## Calculated ionisation energy, electron affinity and band gap for films with (11-20) faces

The rows hold 13 films with (11-20) faces. Their ionisation energy, electron affinity and band gap are calculated values, obtained with PBE in GPAW. The geometries come from an earlier relaxation with r2SCAN.

| crystal | crystal structure | film | ionisation energy (eV) | electron affinity (eV) | band gap (eV) |
|---|---|---|---|---|---|
| NaYS2(11-20) | R-3m | 5.9 Å | 4.52 | 2.86 | 1.67 |
| HgCdTe2(11-20) | R3m | 4.7 Å | 5.09 | 3.31 | 1.79 |
| HfSiC2(11-20) | R3m | 9.8 Å | 3.72 | 2.92 | 0.80 |
| Ba2PCl(11-20) | R-3m | 6.9 Å | 2.87 | 2.32 | 0.55 |
| SiGe(11-20) | P-6m2 | 11.7 Å, H-capped | 4.46 | 3.42 | 1.04 |
| Si3Ge(11-20) | R3m | 7.8 Å, H-capped | 4.65 | 3.46 | 1.19 |
| In2SbP(11-20) | P3m1 | 4.4 Å | 5.08 | 3.40 | 1.67 |
| BaAgAs(11-20) | P6_3/mmc | 9.0 Å | 3.33 | 2.91 | 0.42 |
| SiGe3(11-20) | R3m | 6.0 Å, H-capped | 4.52 | 2.97 | 1.56 |
| CsSbF6(11-20) | R-3 | 3.8 Å | 9.26 | 3.54 | 5.72 |
| AlGaBAs3(11-20) | P3m1 | 9.6 Å | 4.86 | 4.20 | 0.66 |
| ZnCdSe2(11-20) | P3m1 | 10.3 Å | 5.71 | 4.10 | 1.61 |
| Cd2PI(11-20) | P3m1 | 8.7 Å | 5.23 | 3.89 | 1.34 |

Where the electron affinity is larger, the ionisation energy is mostly higher too. Si3Ge(11-20) and HgCdTe2(11-20) go against this. Si3Ge(11-20) has the larger electron affinity (3.46 eV against 3.31 eV) but the lower ionisation energy (4.65 eV against 5.09 eV). The mean electron affinity is 3.77 eV for the 3 crystals that contain cadmium, and 3.20 eV for the rest.